**Calculated change in volume per atom and distance to the site's neighbours of point defects in crystals that contain indium**

The 16 point defects in crystals that contain indium in the table below were treated with MACE-MPA-0+D3(BJ) in MACE, and their calculated change in volume per atom and distance to the site's neighbours are listed.

| crystal | crystal structure | defect | change in volume (%) | mean distance to neighbours (Å) |
|---|---|---|---|---|
| AlGaIn2O6 | P-6m2 | Si-doped, cell of 40 atoms | -0.1 | 1.776 |
| InCuO2 | R-3m | Sc-doped, cell of 28 atoms | -1.2 | 2.139 |
| GaIn2N3 | P3m1 | 6.25% Cd | 0.5 | 2.219 |
| Al2GaIn3N6 | P3m1 | Si-doped, cell of 36 atoms | 4.3 | 2.380 |
| Sc2InN3 | C2/m | 16.7% Pb | 1.5 | 2.383 |
| Sr2In2O5 | Ima2 | S-doped, cell of 36 atoms | 2.5 | 2.442 |
| In2AsP | P3m1 | 5.56% Ge | -1.0 | 2.457 |
| InP | zinc blende | Cd-doped, cell of 32 atoms | -0.2 | 2.578 |
| GaInSeS | P-6m2 | Cd-doped, cell of 32 atoms | 2.0 | 2.611 |
| InSe | R3m | V-doped, cell of 28 atoms | -5.7 | 2.668 |
| GaInSe2 | P-3m1 | Cd-doped, −1.2% biaxial strain in the (0001) plane, cell of 32 atoms | 0.6 | 2.674 |
| In2SeS | P3m1 | Cd-doped, cell of 32 atoms | 0.3 | 2.680 |
| AlInS3 | R-3 | 25% Cd | 0.4 | 2.699 |
| Ga6In2TeSe7 | P3m1 | 16.7% Sn | 1.0 | 2.768 |
| GaIn3Se4 | P3m1 | 6.25% Sb, −2% biaxial strain in the (0001) plane | 0.2 | 2.792 |
| GaIn3Te4 | P3m1 | Pb-doped, cell of 32 atoms | 0.1 | 2.911 |

No clear relationship between the change in volume per atom and the distance to the site's neighbours is apparent in this table. Values of the distance to the site's neighbours range from 1.776 Å for Si-doped AlGaIn2O6 to 2.911 Å for Pb-doped GaIn3Te4.